Below are 10 point defects in crystals that contain vanadium. For each, the table gives gap between filled and empty levels and maximum atomic spin moment, calculated with r2SCAN in VASP 6.6.1.

| crystal | crystal structure | defect | gap between filled and empty levels (eV) | max. spin moment of an atom (μB) |
|---|---|---|---|---|
| Sr3V2O8 | R-3m | Hf-doped, cell of 26 atoms | 0.07 | 0.22 |
| LaVO4 | I4_1/amd | 25% W | 0.00 | 0.24 |
| TaNbV2O10 | Pm | 10% N | 0.00 | 0.66 |
| LuVO4 | I4_1/a | close pair of Se dopants, cell of 24 atoms | 0.83 | 0.96 |
| Mg2V2O7 | P-1 | 3.57% As | 0.32 | 0.99 |
| HfTi2VO8 | Pm | Hf-on-Ti antisite (site 2 of 2), cell of 24 atoms | 0.61 | 1.01 |
| Hf2TiVO8 | Cm | V-on-Hf antisite (site 2 of 2), cell of 36 atoms | 0.71 | 1.03 |
| LiV2O5 | Pnma | Mo-doped, cell of 32 atoms | 0.00 | 1.41 |
| TiVO3 | R3c | Ti-on-V antisite, cell of 40 atoms | 0.00 | 2.29 |
| TaVP2 | C2 | 16.7% Fe | 0.00 | 2.75 |

Knowing the maximum atomic spin moment of a crystal here does not help predict its gap between filled and empty levels.